Density, formation energy and volume per atom across crystals that contain antimony

We calculate the density, formation energy and volume per atom of 12 crystals that contain antimony with TPSS, running VASP 6.6.1, and collect the results in this table. The calculations do not produce the mean atomic mass. We compute it from the formula.

| crystal | density (g/cm³) | mean atomic mass (u) | formation energy (eV/atom) | volume per atom (Å³) |
|---|---|---|---|---|
| TiRuSb2O6 (C2/m) | 6.35 | 49 | -1.385 | 12.772 |
| KSbS2 (R-3m) | 3.52 | 56 | -0.717 | 26.512 |
| K2Mg2SbP (P4mm) | 2.66 | 47 | -0.644 | 29.041 |
| Cs2Mg2SbP (P4mm) | 3.85 | 78 | -0.632 | 33.605 |
| AlInSbP (P-4m2) | 4.41 | 74 | -0.181 | 27.695 |
| Al2InSb2As (P3m1) | 4.58 | 81 | -0.155 | 29.416 |
| GaIn5Sb3As3 (Cm) | 5.44 | 103 | -0.129 | 31.381 |
| AlSb (zinc blende) | 4.13 | 74 | -0.129 | 29.906 |
| In2SbAs (P-4m2) | 5.45 | 107 | -0.118 | 32.498 |
| Al2Ga3InSb6 (P3m1) | 5.01 | 92 | -0.098 | 30.607 |
| BiSb (R3m) | 8.17 | 165 | -0.010 | 33.594 |
| AlSb (NiAs type) | 5.27 | 74 | 0.039 | 23.456 |

The volume per atom ranges from 12.772 Å³ for TiRuSb2O6 to 33.605 Å³ for Cs2Mg2SbP. A higher mean atomic mass generally goes with a larger volume per atom in this table. Compare GaIn5Sb3As3 with Cs2Mg2SbP: GaIn5Sb3As3 has a higher mean atomic mass (103 u against 78 u), and still its volume per atom is smaller (31.381 Å³ against 33.605 Å³).